We run the unnamed code with r2SCAN on 9 crystals of two elements and report their calculated formation energy and c-axis product of resistivity and mean free path in the table.

\begin{tabular}{lrrr}
\hline
crystal & structure & formation energy (eV/atom) & c-axis product of resistivity and mean free path (×10⁻¹⁶ Ω m²) \\
\hline
TaNb & P4/mmm & -0.0009 & 5.84 \\
NbB2 & I4\_1/amd & -0.7383 & 6.72 \\
ScTa5 & P-62m & 0.3021 & 8.71 \\
Ni4Mo & I4/m & -0.0378 & 8.83 \\
NbW2 & I4/mmm & -0.0620 & 11.20 \\
HfAl3 & I4/mmm & -0.4289 & 15.76 \\
Al2Ir & P4/mmm & -0.7416 & 15.92 \\
TaP & NiAs type & -0.9220 & 19.39 \\
ZrAs & R3m & -1.3018 & 87.72 \\
\hline
\end{tabular}

ScTa5 shows the highest formation energy in the table (0.3021 eV/atom), while ZrAs shows the lowest (-1.3018 eV/atom). Crystals with a larger c-axis product of resistivity and mean free path mostly have a lower formation energy. An exception is Ni4Mo, whose c-axis product of resistivity and mean free path of 8.83 ×10⁻¹⁶ Ω m² is larger than that of NbB2 (6.72 ×10⁻¹⁶ Ω m²), while its formation energy, -0.0378 eV/atom, is higher than that of NbB2, -0.7383 eV/atom.